Here we give the effective hole mass and band gap for 8 crystals of space group I-42m. These are calculated values, obtained with PBE in VASP. The atomic positions and cell shapes had already been relaxed with PBEsol, not with the method used for these calculations. The mean atomic mass depends only on the formula, so it is not a result of the calculations.

\begin{tabular}{lrrr}
\hline
crystal & hole mass (mₑ) & band gap (eV) & mean atomic mass (u) \\
\hline
Zr3TiO8 & 1.6 & 3.40 & 37.46 \\
HfAl2PbO6 & 0.8 & 2.41 & 53.56 \\
Al2GaBN4 & 0.6 & 3.10 & 23.82 \\
MgZn2HgTe4 & 0.2 & 1.01 & 108.26 \\
SrZr2PbO6 & 1.7 & 3.42 & 57.33 \\
ZrTi3O8 & 1.4 & 2.50 & 30.23 \\
ZnCu2GeS4 & 0.3 & 0.45 & 49.17 \\
LaYAl2O6 & 1.1 & 3.70 & 37.78 \\
\hline
\end{tabular}

Where the band gap is larger, the effective hole mass is usually larger too. LaYAl2O6 goes against the trend when set beside Zr3TiO8. Its band gap is larger, 3.70 eV against 3.40 eV, while its effective hole mass is smaller, 1.1 mₑ against 1.6 mₑ. It is worth remembering that PBE usually gives band gaps smaller than those measured.